Crystals that contain selenium: shear modulus, entropy at 298 K and bulk modulus

The table below lists the shear modulus, entropy at 298 K and bulk modulus of 16 crystals that contain selenium, all calculated with PET-OMAD-S in UPET.

```
crystal	structure	shear modulus (GPa)	entropy at 298 K (J/(K·mol of atoms))	bulk modulus (GPa)
Tl2Bi2TeSe3	Cm	17.72	52.74	35.5
Te5Se	P1	12.06	48.26	26.9
K8Te3Se	Pm-3m	7.32	47.51	14.8
SnPbSeS	R3m	24.40	47.20	52.0
Ba4Se3S	Pm-3m	21.25	45.24	39.7
K8SeS3	Pm-3m	10.05	40.91	19.1
Sc2CdSe4	I-4	7.77	40.82	22.2
LiTlSe2	I-42d	12.00	39.30	30.0
Ga2Se3	R-3c	16.18	38.91	72.0
La4SeS3	Pm-3m	28.42	37.14	102.6
ZnGa2Se4	I-4	26.93	36.40	40.7
Mg3ZnSe4	P-43m	15.58	34.81	49.4
KLiSe	P4/nmm	15.37	34.57	24.6
ScSe	rock salt	41.83	32.61	95.6
Zn4SeS3	P-43m	32.14	31.13	71.8
Li8Se3S	Pm-3m	25.84	24.24	34.3
```

In general, the shear modulus is higher where the bulk modulus is higher, with some exceptions. A case that does not fit is that of Ga2Se3 and ZnGa2Se4. The bulk modulus is 72.0 GPa for Ga2Se3 and 40.7 GPa for ZnGa2Se4, and the shear modulus is 16.18 GPa and 26.93 GPa, so the crystal with the higher bulk modulus here has the lower shear modulus. The same kind of departure appears when Mg3ZnSe4 is compared with Li8Se3S. At 49.4 GPa, the bulk modulus of Mg3ZnSe4 is higher than that of Li8Se3S, which is 34.3 GPa, but the shear modulus of Mg3ZnSe4, at 15.58 GPa, is lower than the value of 25.84 GPa for Li8Se3S. The mean bulk modulus is 19.5 GPa among the 3 crystals that contain potassium and 51.7 GPa among those that do not.